# Crystals of space group Fm-3m that contain oxygen: shear modulus, elastic constant C44, volume per atom and maximum zone-centre phonon frequency without LO shift

The table below lists the shear modulus, elastic constant C44, volume per atom and maximum zone-centre phonon frequency without LO shift of 12 crystals of space group Fm-3m that contain oxygen, calculated with rigid-ion Morse in LAMMPS.

```json
[
  {"crystal": "BaSrTi2O6", "shear modulus (GPa)": 91.67, "C44 (GPa)": 128.3, "volume per atom (Å³)": 12.46, "max. phonon at Γ, no LO shift (cm⁻¹)": 812},
  {"crystal": "Ba2ZrSnO6", "shear modulus (GPa)": 96.31, "C44 (GPa)": 90.0, "volume per atom (Å³)": 14.40, "max. phonon at Γ, no LO shift (cm⁻¹)": 875},
  {"crystal": "Ba2TiSnO6", "shear modulus (GPa)": 88.36, "C44 (GPa)": 113.2, "volume per atom (Å³)": 13.40, "max. phonon at Γ, no LO shift (cm⁻¹)": 797},
  {"crystal": "SrMgTi2O6", "shear modulus (GPa)": 99.83, "C44 (GPa)": 119.9, "volume per atom (Å³)": 11.60, "max. phonon at Γ, no LO shift (cm⁻¹)": 916},
  {"crystal": "Sr2TiGeO6", "shear modulus (GPa)": 102.87, "C44 (GPa)": 140.7, "volume per atom (Å³)": 11.64, "max. phonon at Γ, no LO shift (cm⁻¹)": 879},
  {"crystal": "SrCaTi2O6", "shear modulus (GPa)": 100.53, "C44 (GPa)": 124.0, "volume per atom (Å³)": 11.74, "max. phonon at Γ, no LO shift (cm⁻¹)": 899},
  {"crystal": "Ba2ZrTiO6", "shear modulus (GPa)": 89.40, "C44 (GPa)": 105.0, "volume per atom (Å³)": 13.71, "max. phonon at Γ, no LO shift (cm⁻¹)": 856},
  {"crystal": "BaSrZr2O6", "shear modulus (GPa)": 102.76, "C44 (GPa)": 77.6, "volume per atom (Å³)": 14.59, "max. phonon at Γ, no LO shift (cm⁻¹)": 954},
  {"crystal": "Ca6GeO8", "shear modulus (GPa)": 66.92, "C44 (GPa)": 57.0, "volume per atom (Å³)": 13.92, "max. phonon at Γ, no LO shift (cm⁻¹)": 682},
  {"crystal": "Ca2TiSnO6", "shear modulus (GPa)": 95.76, "C44 (GPa)": 95.6, "volume per atom (Å³)": 12.14, "max. phonon at Γ, no LO shift (cm⁻¹)": 946},
  {"crystal": "BaCaSn2O6", "shear modulus (GPa)": 93.43, "C44 (GPa)": 90.3, "volume per atom (Å³)": 13.52, "max. phonon at Γ, no LO shift (cm⁻¹)": 874},
  {"crystal": "Sr2TiSnO6", "shear modulus (GPa)": 93.04, "C44 (GPa)": 105.3, "volume per atom (Å³)": 12.73, "max. phonon at Γ, no LO shift (cm⁻¹)": 873}
]
```

There was a general trend in the table for the shear modulus to be higher when the maximum zone-centre phonon frequency without LO shift was higher. An exception to this was found in Ca2TiSnO6 compared with Sr2TiGeO6: 946 cm⁻¹ against 879 cm⁻¹ for the maximum zone-centre phonon frequency without LO shift, which is higher for Ca2TiSnO6, but 95.76 GPa against 102.87 GPa for the shear modulus, which is lower for Ca2TiSnO6. Replacing one element by heavier members of its group gave the series Ca2TiSnO6 946 cm⁻¹, Sr2TiSnO6 873 cm⁻¹, Ba2TiSnO6 797 cm⁻¹. The maximum zone-centre phonon frequency without LO shift decreased at each step.